I ran r2SCAN calculations in VASP 6.6.1 on 9 crystals that contain palladium to get their formation energy, mean nearest-neighbour distance and density. The table gives the results. Mean atomic masses follow from the formulas and are given here only for comparison.

```
crystal     structure  formation energy (eV/atom)  mean nearest-neighbour distance (Å)  mean atomic mass (u)  density (g/cm³)
K2PdF6          Fm-3m                       −2.34                               2.1365                    33              3.6
Co3PdSi4           R3                       −0.39                               2.3289                    49              7.2
PdPtTe2S2        P2/m                       −0.36                               2.4881                   103              7.6
NiPd2IrSi4         Pm                       −0.56                               2.3662                    72              8.6
Ni2PdRuGe4         Pm                       −0.30                               2.4033                    77              8.8
In4Cu7Pd        P-3m1                       −0.05                               2.6312                    84              9.3
Pd4Se         P-42_1c                       −0.17                               2.4720                   101             10.6
Ag4Hg4Pd       I4/mmm                        0.00                               2.8660                   149             12.9
Pd3Pt5Mo4          C2                       −0.30                               2.7241                   140             15.4
```

Of all entries, Ag4Hg4Pd comes out with the largest mean nearest-neighbour distance (2.8660 Å), while K2PdF6 has the smallest (2.1365 Å). Crystals with a larger mean nearest-neighbour distance mostly have a higher mean atomic mass as well, though not without exceptions. An exception I find is In4Cu7Pd, whose mean nearest-neighbour distance (2.6312 Å) is larger than that of PdPtTe2S2 (2.4881 Å) while its mean atomic mass (84 u) is lower than that of PdPtTe2S2 (103 u).